## Crystals that contain phosphorus and their Fermi velocity and density of states near the Fermi level

The Fermi velocity and density of states near the Fermi level given here for 10 crystals that contain phosphorus are calculated values, obtained with PBEsol in GPAW 26.7.0. The crystal structures had previously been relaxed with r2SCAN. The mean atomic mass follows from the composition and is therefore not a calculated result.

```
crystal,structure,mean Fermi velocity (×10⁵ m/s),DOS within 0.2 eV of the Fermi level (states/eV per atom),mean atomic mass (u)
GaP,rock salt,8.357,0.5,50
GaInP2,R-3m,7.065,0.5,62
NbP,rock salt,6.539,0.8,62
MoP,Cmcm,5.007,0.6,63
InBSbP,P3m1,7.223,0.3,70
In2PTe,R-3m,11.249,0.2,97
WP,zinc blende,3.526,1.4,107
WP,NiAs type,6.942,0.4,107
WP,rock salt,5.488,1.0,107
WP,WC type,6.708,0.4,107
```

- Values of Fermi velocity extend from 3.526 ×10⁵ m/s, calculated for WP (zinc blende), up to 11.249 ×10⁵ m/s, calculated for In2PTe.
- A general tendency is observed for the Fermi velocity to fall as the density of states near the Fermi level rises.
- One departure is seen for GaP, whose density of states near the Fermi level of 0.5 states/eV per atom is higher than the 0.4 states/eV per atom of WP (NiAs type), while its Fermi velocity of 8.357 ×10⁵ m/s is higher than the 6.942 ×10⁵ m/s of WP (NiAs type).
- A mean Fermi velocity of 8.512 ×10⁵ m/s is found for the 3 crystals that contain indium. The others average 6.081 ×10⁵ m/s.